**Calculated distance to the site's neighbours and density of states near the Fermi level for lithium-doped crystals that contain tin**

For this report, 8 lithium-doped crystals that contain tin were studied. Their distance to the site's neighbours and density of states near the Fermi level, as calculated with PBEsol in the unnamed plane-wave code, are shown in the table.

| crystal | crystal structure | defect | mean distance to neighbours (Å) | DOS within 0.4 eV of the Fermi level (states/eV per atom) |
|---|---|---|---|---|
| Cu5AgSn2 | Pmm2 | Li-doped, cell of 32 atoms | 2.79 | 0.26 |
| CuAg5Sn2 | Pm | Li-doped, cell of 32 atoms | 2.89 | 0.27 |
| In2Ag9Sn | P2/m | Li-doped, cell of 24 atoms | 2.92 | 0.29 |
| Sn | diamond | Li-doped, cell of 32 atoms | 2.62 | 0.29 |
| CuAuSn2 | P3m1 | Li-doped, cell of 36 atoms | 2.71 | 0.33 |
| Ni2CuAuSn4 | P2/m | Li-doped, cell of 32 atoms | 2.64 | 0.41 |
| In2AuSn2 | C222 | Li-doped, cell of 30 atoms | 2.83 | 0.42 |
| Ni4CuAuSn2 | R-3m | Li-doped, cell of 32 atoms | 2.80 | 0.51 |

Among these crystals, the distance to the site's neighbours is largest for Li-doped In2Ag9Sn (2.92 Å) and smallest for Li-doped Sn (2.62 Å). Comparing the density of states near the Fermi level with the distance to the site's neighbours does not show a clear pattern in this table. For the crystals that contain silver, 3 in total, the mean distance to the site's neighbours is 2.87 Å. For the rest it is 2.72 Å.